# A table of formation energy and elastic constant C12 for crystals of space group F-43m

Collected here are 10 crystals of space group F-43m together with their formation energy and elastic constant C12, as calculated in SevenNet with SevenNet-0.

| crystal | formation energy (eV/atom) | C12 (GPa) |
|---|---|---|
| InAgIr4O8 | −0.5590 | 109 |
| TiCu2Ir | −0.3540 | 174 |
| ScHfCo4 | −0.3765 | 133 |
| HgSO4 | −0.9078 | 30 |
| FePd2Pt | −0.0751 | 189 |
| ScTiCo4 | −0.3585 | 143 |
| TiCu2Ag | 0.0460 | 131 |
| TiCu2Pt | −0.4570 | 180 |
| ScZrCo4 | −0.3451 | 126 |
| MgMn2Co | 0.2332 | 45 |

Among these crystals, HgSO4 has the lowest elastic constant C12, 30 GPa, and FePd2Pt the highest, 189 GPa. For these crystals, there is no evident connection between the formation energy and the elastic constant C12. Averaged over the 4 crystals that contain titanium, the elastic constant C12 comes to 157 GPa. For the remaining crystals the mean is 105 GPa.